# Calculated formation energy and minimum direct gap of crystals that contain indium

In what follows, 13 crystals that contain indium are compared by their formation energy and minimum direct gap, all calculated with PBE in CP2K 2026.2.

```json
[
  {"crystal": "Al2InSb2As", "structure": "Cm", "formation energy (eV/atom)": -0.215, "minimum direct gap (eV)": 0.4},
  {"crystal": "Al4In4SbAs7", "structure": "Pm", "formation energy (eV/atom)": -0.307, "minimum direct gap (eV)": 0.3},
  {"crystal": "AlIn3P4", "structure": "P-43m", "formation energy (eV/atom)": -0.351, "minimum direct gap (eV)": 1.0},
  {"crystal": "Cs6InAs3", "structure": "P2_1/m", "formation energy (eV/atom)": -0.362, "minimum direct gap (eV)": 0.5},
  {"crystal": "In4TeSe2S", "structure": "Cm", "formation energy (eV/atom)": -0.407, "minimum direct gap (eV)": 0.5},
  {"crystal": "YGaInN3", "structure": "Imm2", "formation energy (eV/atom)": -0.434, "minimum direct gap (eV)": 0.6},
  {"crystal": "YGa6InN8", "structure": "P-42m", "formation energy (eV/atom)": -0.460, "minimum direct gap (eV)": 1.3},
  {"crystal": "InTlTe2", "structure": "I4/mcm", "formation energy (eV/atom)": -0.461, "minimum direct gap (eV)": 0.6},
  {"crystal": "Al2GaInP4", "structure": "Cm", "formation energy (eV/atom)": -0.462, "minimum direct gap (eV)": 1.5},
  {"crystal": "Al2InBN4", "structure": "P-42m", "formation energy (eV/atom)": -0.669, "minimum direct gap (eV)": 2.0},
  {"crystal": "In2O3", "structure": "Pbca", "formation energy (eV/atom)": -1.471, "minimum direct gap (eV)": 0.8},
  {"crystal": "YSc8InN10", "structure": "P-1", "formation energy (eV/atom)": -1.659, "minimum direct gap (eV)": 0.9},
  {"crystal": "LaInO3", "structure": "Pnma", "formation energy (eV/atom)": -2.430, "minimum direct gap (eV)": 2.7}
]
```

Between LaInO3 and Al2InSb2As lies the full spread in formation energy, from -2.430 eV/atom to -0.215 eV/atom. Crystals with a larger minimum direct gap mostly have a lower formation energy. An exception appears with AlIn3P4 and InTlTe2. Although AlIn3P4 has the larger minimum direct gap (1.0 eV against 0.6 eV), its formation energy of -0.351 eV/atom is higher than the -0.461 eV/atom of InTlTe2.